Below are the mean nearest-neighbour distance, Poisson's ratio, maximum zone-centre phonon frequency without LO shift and transverse speed of sound of 12 crystals of space group Imm2. All values were calculated with PBE in the unnamed plane-wave code.

```
crystal     mean nearest-neighbour distance (Å)  Poisson's ratio  max. phonon at Γ, no LO shift (cm⁻¹)  transverse speed of sound (km/s)
GaIn2Sb3                                 2.7549            0.265                                   193                               2.0
TiNbMo2                                  2.7198            0.345                                   256                               2.8
Zn5TeSe3S                                2.4769            0.291                                   277                               2.3
Ca3Al2GaSb                               2.8682            0.230                                   378                               2.9
Al3As2P                                  2.4191            0.256                                   408                               3.6
Si4Ge4SnC                                2.3265            0.234                                   495                               3.4
TiNb3N4                                  2.2023            0.234                                   613                               5.1
TaVN2                                    2.1259            0.209                                   700                               4.6
Hf3Pb3N8                                 2.1809            0.307                                   710                               2.5
LaYAl2O6                                 1.9992            0.266                                   722                               4.2
YTiAl2O6                                 1.9343            0.325                                   727                               3.9
Zr3Hf3N8                                 2.1289            0.312                                   774                               3.3
```

As a tendency, the maximum zone-centre phonon frequency without LO shift decreases as the mean nearest-neighbour distance increases, so crystals with a larger mean nearest-neighbour distance mostly show a lower maximum zone-centre phonon frequency without LO shift. The tendency does not hold for Ca3Al2GaSb and TiNbMo2. Although the mean nearest-neighbour distance of Ca3Al2GaSb is larger (2.8682 Å against 2.7198 Å), its maximum zone-centre phonon frequency without LO shift is higher (378 cm⁻¹ against 256 cm⁻¹). Zr3Hf3N8 and LaYAl2O6 form another exception: Zr3Hf3N8 has the larger mean nearest-neighbour distance (2.1289 Å against 1.9992 Å), but its maximum zone-centre phonon frequency without LO shift of 774 cm⁻¹ is higher than the 722 cm⁻¹ of LaYAl2O6. Grouping the crystals shows that the 4 which contain nitrogen reach a mean maximum zone-centre phonon frequency without LO shift of 699 cm⁻¹, against 432 cm⁻¹ for the others. Among these crystals, the maximum zone-centre phonon frequency without LO shift is highest for Zr3Hf3N8 (774 cm⁻¹) and lowest for GaIn2Sb3 (193 cm⁻¹).